Volume per atom and formation energy for a set of crystals of space group P2_1/m

Below are calculated values of the volume per atom and formation energy for 12 crystals of space group P2_1/m. The method is PBE, and the program is VASP.

| crystal | volume per atom (Å³) | formation energy (eV/atom) |
|---|---|---|
| Ti3CN2 | 9.8 | −1.483 |
| TiNbCo2Si2 | 13.2 | −0.777 |
| TiTaCo2Si2 | 13.2 | −0.767 |
| TiVCo2Si2 | 12.5 | −0.707 |
| Ni3PdSiGe | 12.4 | −0.413 |
| NiPt5Sn5 | 19.9 | −0.401 |
| FeCoB2 | 7.9 | −0.368 |
| Ni3IrGe4 | 14.4 | −0.315 |
| Cu2BiSbS4 | 21.9 | −0.263 |
| Sn3S2 | 27.2 | −0.184 |
| Ti4CoNiCu2 | 14.0 | −0.177 |
| ZrNb | 20.4 | 0.073 |

As a tendency, the volume per atom is larger in crystals whose formation energy is higher. This does not hold for every pair. Compare FeCoB2 with TiNbCo2Si2. The formation energy is higher for FeCoB2 (−0.368 eV/atom) than for TiNbCo2Si2 (−0.777 eV/atom). Still, the volume per atom of FeCoB2 is smaller, at 7.9 Å³ against 13.2 Å³. The volume per atom ranges from 7.9 Å³ for FeCoB2 to 27.2 Å³ for Sn3S2. Among the crystals, 5 contain cobalt. Their mean volume per atom is 12.2 Å³, against 18.0 Å³ for the rest.

The volumes here come from PBE. They are usually slightly larger than measured, which makes the densities slightly too low.